# Computed work function and mean nearest-neighbour distance across films that contain copper

Runs with PBEsol in GPAW 26.7.0 give the work function and mean nearest-neighbour distance of 11 films that contain copper shown below.

```
crystal	crystal structure	film	work function (eV)	mean nearest-neighbour distance (Å)
NiCu(11-20)	R-3m	6.2 Å	4.664	2.3939
Cu2Pt(001)	P2_1/m	12.8 Å	5.297	2.5564
Ga6In4Cu5(110)	–	10 Å, In at the surface	4.236	2.4922
AlCu(010)	P2_1/m	4.1 Å	4.314	2.4328
CuS2(001)	Pa-3	11.4 Å	5.184	2.1537
ZnAlCu3(001)	–	8 Å, Zn at the surface	4.290	2.4580
TiAl3Cu(11-20)	P3m1	8.3 Å	3.989	2.5440
NiCu2(311)	fluorite	11.4 Å	4.514	2.3165
Al3Cu4(100)	C2/m	12.7 Å	4.500	2.5071
AlCuRu2(100)	Pmn2_1	8.6 Å	4.921	2.5423
Ni2Cu3(001)	Immm	6.2 Å	4.834	2.4431
```

In this set, mean nearest-neighbour distances do not follow work functions in any clear way.